Tabulated are calculated density, formation energy and mean nearest-neighbour distance (PBE+D3(BJ), GPAW 26.7.0) for 9 crystals that contain sulfur. The mean atomic mass is not a calculated result but follows from the formula.

\begin{tabular}{lrrrr}
\hline
crystal & density (g/cm³) & formation energy (eV/atom) & mean atomic mass (u) & mean nearest-neighbour distance (Å) \\
\hline
WS3 (P6/mmm) & 4.2 & -0.1174 & 70.0 & 2.3311 \\
Sn4TeSeS6 (P3m1) & 5.3 & -0.2171 & 72.8 & 2.6818 \\
Mo4SeS7 (Cm) & 5.4 & -0.9756 & 57.3 & 2.4087 \\
YBi2SbS6 (Cm) & 5.5 & -0.8815 & 82.1 & 2.6734 \\
Sn2TeSeS2 (Cm) & 5.5 & -0.3702 & 84.7 & 2.6583 \\
ReMo3SeS7 (P3m1) & 6.2 & -0.8164 & 64.8 & 2.4088 \\
VW2MoS8 (Pmm2) & 6.2 & -0.9829 & 64.3 & 2.3800 \\
ReMo3Se4S4 (P3m1) & 7.0 & -0.6981 & 76.5 & 2.4401 \\
HfTeS (P-3m1) & 7.5 & -1.0946 & 112.7 & 2.6614 \\
\hline
\end{tabular}

Among these crystals, WS3 shows the highest formation energy and HfTeS the lowest, with -0.1174 eV/atom and -1.0946 eV/atom. A higher density tends to go with a lower formation energy.

An exception is ReMo3Se4S4: its density is higher than that of Mo4SeS7 (7.0 g/cm³ against 5.4 g/cm³), yet its formation energy is higher (-0.6981 eV/atom against -0.9756 eV/atom). Despite similar densities, 5.4 g/cm³ and 5.5 g/cm³, the formation energy of Mo4SeS7 (-0.9756 eV/atom) differs clearly from that of Sn2TeSeS2 (-0.3702 eV/atom).